This table collects calculated band gaps for 13 crystals that contain oxygen. The method throughout is PBEsol+D3(BJ), and the program is GPAW 26.7.0. All structures were first relaxed with PBEsol. Only then were the listed properties calculated, with a different method. The mean atomic mass needs no calculation of this kind, since it is fixed by the formula of each crystal.

| crystal | structure | band gap (eV) | mean atomic mass (u) |
|---|---|---|---|
| Li2GeTeO6 | R3 | 3.213 | 31.0 |
| Al3InO6 | Cm | 3.159 | 29.2 |
| SnO2 | P1 | 2.418 | 50.2 |
| AlIn3O6 | R3 | 1.730 | 46.7 |
| RbKO | P4/nmm | 1.532 | 46.9 |
| Ca4SbPO | I4mm | 1.118 | 47.0 |
| RbNaO | P4/nmm | 0.857 | 41.5 |
| BaSnO3 | cubic perovskite | 0.742 | 60.8 |
| SnO2 | rutile | 0.683 | 50.2 |
| Cu7AgO4 | P2/m | 0.541 | 51.4 |
| ZnCdO2 | Pmc2_1 | 0.000 | 52.4 |
| CdCu2SnO4 | P-3m1 | 0.000 | 52.8 |
| InHgO | Cmme | 0.000 | 110.5 |

As a rule, crystals with a higher mean atomic mass have a smaller band gap, though the tendency is not strict. SnO2 (P1) and RbNaO show an exception. The mean atomic mass is higher for SnO2 (P1) (50.2 u, against 41.5 u for RbNaO), yet the band gap of SnO2 (P1) is larger: 2.418 eV against 0.857 eV.